For 8 crystals that contain silicon I calculated the densities with PET-MAD-S 1.6 in UPET. The results are in the table that follows. Mean atomic mass is fixed by the formula, so it is not a result of these calculations.

| crystal | density (g/cm³) | mean atomic mass (u) |
|---|---|---|
| Si7C (R3) | 2.7 | 26.08 |
| Si11C (Pmm2) | 2.4 | 26.75 |
| TiVSi4 (P2_1/m) | 4.4 | 35.19 |
| V3Si4As2 (C222) | 5.8 | 46.11 |
| TiSiGe (C2/c) | 5.5 | 49.53 |
| LaNi2Si2 (I4/mmm) | 6.4 | 62.49 |
| W2MoSi5Ge (C2) | 9.2 | 75.19 |
| WMoSi2Ge2 (C2/m) | 9.4 | 80.20 |

- WMoSi2Ge2 has the highest density in the table, at 9.4 g/cm³, and Si11C the lowest density, at 2.4 g/cm³.
- In general, a higher density goes with a higher mean atomic mass in this set, with some exceptions.
- An example against the trend: Si7C has a higher density than Si11C, 2.7 g/cm³ compared with 2.4 g/cm³, and still a lower mean atomic mass, 26.08 u compared with 26.75 u.
- I attribute the lower density of Si11C to volume per atom alone. At 18.2 Å³ against 15.8 Å³ for Si7C, the extra room more than offsets the heavier atoms.
- Taking only the 3 crystals that contain germanium, I get a mean density of 8.0 g/cm³, compared with 4.3 g/cm³ for all other entries.